The table below lists the minimum direct gap, ionisation energy and electron affinity of 12 films with (10-10) faces that contain nitrogen, all calculated with PBE in GPAW. We took structures that had already been relaxed with PBEsol.

```
crystal,crystal structure,film,minimum direct gap (eV),ionisation energy (eV),electron affinity (eV)
ScInN2(10-10),R-3m,3.8 Å,0.44,4.377,3.9
AlGa2N3(10-10),–,"8 Å, Al at the surface",1.96,5.443,3.6
Ga2InN3(10-10),–,"8 Å, In at the surface",0.35,4.765,4.4
Li3N(10-10),P6/mmm,15.6 Å,1.12,2.731,1.8
InN(10-10),wurtzite,12.3 Å,0.21,5.087,4.9
Ga2BN3(10-10),–,"8 Å, B at the surface",2.14,5.986,3.8
Ga3As2N(10-10),–,"10 Å, N at the surface",0.19,4.871,4.7
Sc2AlN3(10-10),P-3m1,10.7 Å,1.04,3.903,2.9
Sc2GaN3(10-10),P-3m1,5.4 Å,2.15,5.213,3.2
BN(10-10),wurtzite,13.2 Å,4.65,6.439,2.6
GaN(10-10),wurtzite,13.8 Å,1.76,5.719,4.0
AlN(10-10),wurtzite,8.1 Å,2.67,5.643,3.0
```

At the top of the range, the electron affinity of InN(10-10) is largest, at 4.9 eV. At the bottom sits Li3N(10-10), with 1.8 eV. Sorting the table by electron affinity shows that the minimum direct gap mostly goes the other way, so a larger electron affinity tends to go with a smaller minimum direct gap.

Not every crystal fits, though. Ga2BN3(10-10) has an electron affinity of 3.8 eV against 2.9 eV for Sc2AlN3(10-10), but its minimum direct gap, at 2.14 eV, is larger than the 1.04 eV of Sc2AlN3(10-10). The same happens with Sc2GaN3(10-10) and Li3N(10-10). Although Sc2GaN3(10-10) has the larger electron affinity of the two (3.2 eV versus 1.8 eV), its minimum direct gap is larger, with 2.15 eV for Sc2GaN3(10-10) against 1.12 eV for Li3N(10-10).